For 6 crystals that contain tin, the table gives the volume per atom, minimum optical phonon frequency and band gap, all calculated in VASP at the r2SCAN level.

```
crystal               volume per atom (Å³)  min. optical phonon at Γ (cm⁻¹)  band gap (eV)
SiSn6O8 (F-43m)                     18.528                           -83.44           1.73
GeSn2Pb (P-4m2)                     33.462                            27.27           0.00
GeSn2C (Pmm2)                       21.404                            79.93           0.00
Si7Sn (I-42m)                       21.678                           117.44           0.64
NiSn (NiAs type)                    17.031                           135.09           0.00
Mg2Sn (antifluorite)                25.628                           194.35           0.18
```

The band gap doesn't follow the minimum optical phonon frequency in any obvious pattern across this table. Some frequencies below are listed as negative. These are imaginary frequencies, and they mean the structure isn't stable as given here.